A table of computed mean nearest-neighbour distance and surface energy for films with (0001) faces

Computed values of the mean nearest-neighbour distance and surface energy are given for 9 films with (0001) faces. We used PBEsol within VASP.

```json
[
  {"crystal": "VSi2(0001)", "crystal structure": "P6_222", "film": "4.2 Å", "mean nearest-neighbour distance (Å)": 2.4271, "surface energy (J/m²)": 2.34},
  {"crystal": "CrSi2(0001)", "crystal structure": "P6_422", "film": "6.3 Å", "mean nearest-neighbour distance (Å)": 2.3990, "surface energy (J/m²)": 2.18},
  {"crystal": "Y2O3(0001)", "crystal structure": "R-3c", "film": "14.9 Å", "mean nearest-neighbour distance (Å)": 2.1791, "surface energy (J/m²)": 1.52},
  {"crystal": "Lu(0001)", "crystal structure": "hcp", "film": "16.1 Å", "mean nearest-neighbour distance (Å)": 3.3171, "surface energy (J/m²)": 1.29},
  {"crystal": "Mg3Sn(0001)", "crystal structure": "P6_3/mmc", "film": "13.0 Å", "mean nearest-neighbour distance (Å)": 3.0960, "surface energy (J/m²)": 0.56},
  {"crystal": "Pb(0001)", "crystal structure": "hcp", "film": "11.7 Å", "mean nearest-neighbour distance (Å)": 3.3886, "surface energy (J/m²)": 0.33},
  {"crystal": "Li2MgPb(0001)", "crystal structure": "P6_3/mmc", "film": "17.3 Å", "mean nearest-neighbour distance (Å)": 2.8476, "surface energy (J/m²)": 0.33},
  {"crystal": "Cd(0001)", "crystal structure": "hcp", "film": "11.3 Å", "mean nearest-neighbour distance (Å)": 2.9405, "surface energy (J/m²)": 0.30},
  {"crystal": "Al2S3(0001)", "crystal structure": "R-3c", "film": "10.9 Å", "mean nearest-neighbour distance (Å)": 2.3454, "surface energy (J/m²)": 0.25}
]
```

In this set, the mean nearest-neighbour distance does not follow the surface energy in any clear way. Among these crystals, the mean nearest-neighbour distance is largest for Pb(0001) (3.3886 Å). It is smallest for Y2O3(0001) (2.1791 Å).